Point defects in crystals that contain carbon: calculated outward shift of the neighbours, defect formation energy and maximum shift of a host atom

The table below lists the outward shift of the neighbours, defect formation energy and maximum shift of a host atom of 8 point defects in crystals that contain carbon. I calculated all values with PET-OMat-S in UPET.

| crystal | crystal structure | defect | mean outward shift of neighbours (Å) | defect formation energy (eV) | max. shift of a host atom (Å) |
|---|---|---|---|---|---|
| Hf2InC | P6_3/mmc | Hf vacancy, cell of 31 atoms | 0.1 | 4.638 | 0.11 |
| Si4SnC5 | P3m1 | C-on-Si antisite (site 2 of 4), cell of 40 atoms | -0.2 | 4.306 | 0.23 |
| Nb2C | CdI2 type | Nb vacancy, cell of 26 atoms | 0.1 | 3.415 | 0.08 |
| Si5GeC4 | Imm2 | C vacancy (site 2 of 2), cell of 29 atoms | -0.1 | 3.317 | 0.34 |
| SiC | P3m1 | C vacancy (site 4 of 5), cell of 39 atoms | 0.1 | 2.942 | 0.06 |
| Nb3C2I | P-3m1 | C vacancy, cell of 23 atoms | 0.0 | 1.385 | 0.14 |
| TaNbCN | P3m1 | C-on-N antisite, cell of 36 atoms | 0.0 | 0.928 | 0.81 |
| Si5C3 | P-43m | C-on-Si antisite (next to 4 Si), cell of 32 atoms | -0.3 | -2.849 | 0.26 |

I find the largest maximum shift of a host atom for the C-on-N antisite in TaNbCN, 0.81 Å, and the smallest for the C vacancy in SiC, 0.06 Å. On the whole, the outward shift of the neighbours is smaller where the maximum shift of a host atom is larger, though not in every case. The C-on-N antisite in TaNbCN and the C-on-Si antisite in Si4SnC5 go against this: with 0.81 Å against 0.23 Å, the C-on-N antisite in TaNbCN has the larger maximum shift of a host atom, while its outward shift of the neighbours (0.0 Å) is larger than that of the C-on-Si antisite in Si4SnC5 (-0.2 Å). The defect energies assume that atoms are exchanged with the pure elements, and the defects carry no charge.